The following data cover 15 oxygen interstitials. Their defect formation energy, gap between filled and empty levels and maximum shift of a host atom were calculated with r2SCAN, using VASP 6.6.1.

| crystal | crystal structure | defect | defect formation energy (eV) | gap between filled and empty levels (eV) | max. shift of a host atom (Å) |
|---|---|---|---|---|---|
| MgO | rock salt | O interstitial, cell of 55 atoms | 8.92 | 5.13 | 0.70 |
| HfO2 | P4_2/mnm | O interstitial, cell of 25 atoms | 7.38 | 4.61 | 0.62 |
| SiO2 | P4_2/mnm | O interstitial, cell of 25 atoms | 5.88 | 6.26 | 0.58 |
| MgNiO2 | R-3m | O interstitial, cell of 29 atoms | 2.45 | 2.17 | 0.68 |
| Sc2AlInO6 | R3 | O interstitial, cell of 41 atoms | 1.68 | 4.47 | 0.78 |
| MgZn5O6 | P3m1 | O interstitial, cell of 37 atoms | 1.67 | 1.31 | 0.82 |
| SnSiO4 | P2_1 | O interstitial, cell of 25 atoms | 1.52 | 2.89 | 0.44 |
| SnPb4Se3S2 | R-3m | O interstitial, cell of 31 atoms | −0.42 | 0.35 | 0.47 |
| Mg2Cd2TeSe3 | Pmm2 | O interstitial, cell of 33 atoms | −1.20 | 1.60 | 0.85 |
| Sc2AlN3 | Cmcm | O interstitial, cell of 25 atoms | −1.55 | 0.89 | 2.55 |
| AlAs | zinc blende | O interstitial, cell of 33 atoms | −1.55 | 1.65 | 0.70 |
| MgTe | NiAs type | O interstitial, cell of 49 atoms | −1.69 | 1.54 | 0.85 |
| KMgBi | P4/nmm | O interstitial, cell of 25 atoms | −2.64 | 1.06 | 0.43 |
| Si | Ia-3 | O interstitial, cell of 33 atoms | −3.28 | 0.02 | 0.39 |
| Zr4Ru2N | Fd-3m | O interstitial, cell of 29 atoms | −5.05 | 0.00 | 0.04 |

The values of maximum shift of a host atom span the interval between the O interstitial in Zr4Ru2N, with 0.04 Å, and the O interstitial in Sc2AlN3, with 2.55 Å. In this table the maximum shift of a host atom and the defect formation energy show no clear relation.

All defects are taken to be neutral, with energies referred to exchange of atoms with the pure elements.